**Calculated density of states near the Fermi level and minimum optical phonon frequency of crystals of space group P2/m**

Listed below are 6 crystals of space group P2/m together with their density of states near the Fermi level and minimum optical phonon frequency. These values were obtained from calculations with PBEsol performed in the unnamed code.

```
crystal   DOS within 0.2 eV of the Fermi level (states/eV per atom)  min. optical phonon at Γ (cm⁻¹)
HfNbMo2                                                       1.055                            120.0
TaNb2Re                                                       0.674                            136.4
SrCu2N2                                                       0.695                             75.2
TiNbMo2                                                       1.142                            166.2
Ti4Si3Ge                                                      0.519                             95.5
ZrNbMo2                                                       1.069                            137.2
```

The density of states near the Fermi level ranged from 0.519 states/eV per atom for Ti4Si3Ge to 1.142 states/eV per atom for TiNbMo2. Crystals with a higher minimum optical phonon frequency generally also had a higher density of states near the Fermi level. This did not hold for TaNb2Re and HfNbMo2. The minimum optical phonon frequency of TaNb2Re, 136.4 cm⁻¹, exceeded that of HfNbMo2, 120.0 cm⁻¹, but the density of states near the Fermi level of TaNb2Re was lower, at 0.674 states/eV per atom against 1.055 states/eV per atom. Although the minimum optical phonon frequency of TaNb2Re, 136.4 cm⁻¹, was close to that of ZrNbMo2, 137.2 cm⁻¹, their density of states near the Fermi level differed markedly, at 0.674 states/eV per atom and 1.069 states/eV per atom.